## Crystals that contain selenium: calculated minimum direct gaps

Using FLEUR at the LDA (VWN) level, the minimum direct gaps were computed for 8 crystals that contain selenium, and the table below reports them. The geometries entering the workflow had already been relaxed using PBE, not the method of the property calculations. The mean atomic mass is taken from the chemical formula and does not depend on the calculations.

| crystal | structure | mean atomic mass (u) | minimum direct gap (eV) |
|---|---|---|---|
| RbLuSe2 | R-3m | 105 | 2.218 |
| MgCdSe2 | R3m | 74 | 1.006 |
| Mg2CdSe3 | P-3m1 | 66 | 1.338 |
| BeSe | wurtzite | 44 | 3.883 |
| BeSe | P4_2/mnm | 44 | 3.334 |
| Cd2Pb2Se3S | Pm | 114 | 0.474 |
| SrSnSe2 | R-3m | 91 | 0.970 |
| Cd2SeS | P3m1 | 84 | 0.403 |

As a broad tendency, the crystals with a larger minimum direct gap are the ones with a lower mean atomic mass, though not in every case. A counterexample appears with RbLuSe2 and MgCdSe2: with 2.218 eV against 1.006 eV, RbLuSe2 has the larger minimum direct gap, and still its mean atomic mass is higher, at 105 u compared with 74 u. Averaged over the 4 crystals that contain cadmium, the minimum direct gap is 0.805 eV. For the rest of the table the mean is 2.601 eV.